Listed below are the lattice parameter b and band gap of 10 crystals of space group Pnma that contain lead, as calculated with PBEsol in GPAW 26.7.0. Measured band gaps are usually larger than those calculated with PBEsol.

```
crystal   b (Å)  band gap (eV)
ZrPb     4.4469          0.000
SrInPb   4.8530          0.000
Sr2Pb    5.4237          0.000
TlPbBr3  4.5510          2.156
PbI2     4.9211          2.167
CsPbI3   4.7613          2.371
TlPbCl3  4.4179          2.601
PbBr2    4.6751          3.011
CsPbCl3  4.3994          3.133
PbCO3    5.1565          3.205
```

Compare ZrPb and TlPbCl3: with a lattice parameter b of 4.4469 Å and 4.4179 Å, they are very close, yet the band gap is 0.000 eV for one and 2.601 eV for the other. There is no clear connection between the lattice parameter b and the band gap of these crystals.